We computed mean nearest-neighbour distance, formation energy and density with r2SCAN+rVV10 in the unnamed plane-wave code for 14 crystals that contain silicon, and the table gives the results.

<table>
<tr><th>crystal</th><th>mean nearest-neighbour distance (Å)</th><th>formation energy (eV/atom)</th><th>density (g/cm³)</th></tr>
<tr><td>Co3Si4Ge (R3)</td><td>2.3452</td><td>0.0959</td><td>6.282</td></tr>
<tr><td>HfNiSi4 (R-3m)</td><td>2.3662</td><td>-0.3631</td><td>6.329</td></tr>
<tr><td>Co3Mo3Si2Sn2 (Pm)</td><td>2.3627</td><td>0.0014</td><td>8.349</td></tr>
<tr><td>Si5C (I-4m2)</td><td>2.1644</td><td>0.2253</td><td>2.571</td></tr>
<tr><td>Mo2Si3C5 (Imm2)</td><td>1.9169</td><td>0.2652</td><td>4.889</td></tr>
<tr><td>Cr2WMoSi8 (P-1)</td><td>2.5149</td><td>-0.3335</td><td>6.735</td></tr>
<tr><td>Si7C9 (Pmm2)</td><td>1.6858</td><td>0.8047</td><td>2.384</td></tr>
<tr><td>TaSi2C3 (P3m1)</td><td>1.8532</td><td>0.4589</td><td>6.907</td></tr>
<tr><td>SiGe3C2 (P3m1)</td><td>1.9762</td><td>0.4301</td><td>4.876</td></tr>
<tr><td>TiIrSi (P-62m)</td><td>2.4850</td><td>-1.0416</td><td>10.355</td></tr>
<tr><td>TiNi6Si4 (P-6m2)</td><td>2.2750</td><td>-0.6025</td><td>6.641</td></tr>
<tr><td>CuPdSi4 (R-3m)</td><td>2.4206</td><td>0.0344</td><td>5.130</td></tr>
<tr><td>Hf3Si4Ge4C3 (R3m)</td><td>2.1801</td><td>0.1810</td><td>6.904</td></tr>
<tr><td>Co3PdSi4 (R3)</td><td>2.3250</td><td>-0.4048</td><td>7.265</td></tr>
</table>

The highest formation energy in the table belongs to Si7C9 (0.8047 eV/atom), the lowest to TiIrSi (-1.0416 eV/atom). The formation energy and the mean nearest-neighbour distance tend to move in opposite directions: where the formation energy is higher, the mean nearest-neighbour distance is mostly smaller. The tendency does not hold for CuPdSi4 and TiNi6Si4. The formation energy is 0.0344 eV/atom for CuPdSi4 and -0.6025 eV/atom for TiNi6Si4, while the mean nearest-neighbour distance is 2.4206 Å and 2.2750 Å respectively, so the mean nearest-neighbour distance of CuPdSi4 is larger. A mean formation energy of 0.3942 eV/atom holds for the 6 crystals that contain carbon, while the rest average -0.3267 eV/atom.